# Maximum atomic spin moment and gap between filled and empty levels of point defects in crystals that contain lanthanum

Listed below are 7 point defects in crystals that contain lanthanum with their maximum atomic spin moment and gap between filled and empty levels, all calculated in VASP 6.6.1 with PBEsol.

```
crystal     crystal structure                                      defect  max. spin moment of an atom (μB)  gap between filled and empty levels (eV)
La2Br3Cl3                  Pm                                    16.7% Se                              0.45                                      0.29
LaNbO4                 I4_1/a           Nb interstitial, cell of 25 atoms                              0.36                                      0.17
LaScO3                   Pnma                                    12.5% Ti                              0.64                                      0.14
La3ScO6                    R3                  Zr-doped, cell of 30 atoms                              0.34                                      0.02
La3Al3N2O6                 Cm  Al vacancy (4-fold site), cell of 27 atoms                              0.76                                      0.00
LaYNb2O8                   C2                  Sn-doped, cell of 24 atoms                              0.18                                      0.00
LaAlO3                   R-3c                  Pd-doped, cell of 40 atoms                              0.56                                      0.00
```

The gap between filled and empty levels does not follow the maximum atomic spin moment in any clear way here.